Films with (110) faces and their calculated mean nearest-neighbour distance, band gap and electron affinity

For 8 films with (110) faces, the mean nearest-neighbour distance, band gap and electron affinity given below were calculated at the optB88-vdW level using CP2K 2026.2.

| crystal | crystal structure | film | mean nearest-neighbour distance (Å) | band gap (eV) | electron affinity (eV) |
|---|---|---|---|---|---|
| ZnSnAs2(110) | I-42d | 4.1 Å | 2.5236 | 0.953 | 4.20 |
| PtI2(110) | P2_1/c | 10.3 Å | 2.6636 | 0.477 | 5.08 |
| SrCaF4(110) | – | 8 Å, Ca at the surface | 2.3516 | 5.659 | 1.46 |
| Ta2O5(110) | Cmmm | 14.9 Å | 1.9066 | 2.337 | 4.31 |
| SrF2(110) | – | 8 Å, Sr at the surface | 2.4526 | 5.590 | 1.17 |
| CdO(110) | zinc blende | 7.3 Å | 2.1583 | 0.634 | 5.32 |
| SnS(110) | Pnma | 7.6 Å | 2.6078 | 1.167 | 4.05 |
| BaSrF4(110) | – | 8 Å, Ba at the surface | 2.5093 | 5.131 | 0.97 |

Electron affinity and band gap broadly run against each other in this set, with a larger electron affinity usually matched by a smaller band gap. SrCaF4(110) and BaSrF4(110) run against this tendency. The electron affinity of SrCaF4(110) is larger (1.46 eV against 0.97 eV), yet its band gap is larger (5.659 eV against 5.131 eV). Of all entries, the band gap is largest for SrCaF4(110), at 5.659 eV, and smallest for PtI2(110), at 0.477 eV.